This table covers 8 crystals of space group P4/mmm. It gives their density and volume per atom, calculated with PBE. The program was VASP. The mean atomic mass is not a calculated result. It follows from the formula.

| crystal | density (g/cm³) | mean atomic mass (u) | volume per atom (Å³) |
|---|---|---|---|
| HoHgF4 | 9.08 | 74 | 13.5 |
| NaW3 | 14.33 | 144 | 16.6 |
| TiGa6 | 6.24 | 67 | 17.7 |
| CsTlH2 | 6.07 | 85 | 23.2 |
| Ta5N | 9.79 | 153 | 26.0 |
| Ho4S | 8.04 | 138 | 28.6 |
| NdPbI4 | 5.89 | 143 | 40.4 |
| TaBr5 | 3.06 | 97 | 52.5 |

There is a negative tendency. Where the volume per atom is larger, the density is mostly lower. Compare Ta5N and TiGa6. The volume per atom of Ta5N is larger: 26.0 Å³ against 17.7 Å³. But its density is higher: 9.79 g/cm³ against 6.24 g/cm³.

Why is Ta5N denser than TiGa6 despite its larger volume per atom? The mean atomic mass of Ta5N is 153 u. For TiGa6 it is 67 u. Density equals mean atomic mass divided by volume per atom, and the mass difference outweighs the volume difference. The largest volume per atom belongs to TaBr5, at 52.5 Å³. The smallest volume per atom belongs to HoHgF4, at 13.5 Å³.